# Crystals of space group P1 that contain sulfur compared by formation energy, lattice parameter b and mean nearest-neighbour distance

Values: formation energy, lattice parameter b and mean nearest-neighbour distance of 11 crystals of space group P1 that contain sulfur, obtained from PBEsol calculations run in SIESTA. Mean atomic mass comes from the formula, not from the calculations.

```
crystal      formation energy (eV/atom)  b (Å)  mean atomic mass (u)  mean nearest-neighbour distance (Å)
Li2SnS2O                          -1.28  6.434                  35.5                                 2.12
Mg2Zn2SeS3                        -1.06  7.929                  44.3                                 2.39
ZnCu2SiSe3S                       -0.37  5.505                  61.2                                 2.27
Ga2HgS4                           -0.73  6.568                  66.9                                 2.32
GeSn3Se3S5                        -0.39  7.327                  68.8                                 2.55
ZrZnCu2Se3S                       -0.61  5.642                  69.1                                 2.35
MgCd2HgS4                         -0.84  8.148                  72.2                                 2.48
ZnCu2SnSe3S                       -0.33  5.643                  72.5                                 2.36
In2CdSeS3                         -0.66  5.679                  73.9                                 2.52
In2CdSe3S                         -0.58  5.779                  87.3                                 2.56
CdPb3Te2SeS                       -0.47  7.548                 137.5                                 3.00
```

Broadly, mean nearest-neighbour distance and mean atomic mass rise together, so a larger mean nearest-neighbour distance usually means a higher mean atomic mass. Compare GeSn3Se3S5 and ZnCu2SnSe3S: the mean nearest-neighbour distance is 2.55 Å against 2.36 Å, so larger for GeSn3Se3S5, but the mean atomic mass of GeSn3Se3S5, 68.8 u, is lower than the 72.5 u of ZnCu2SnSe3S.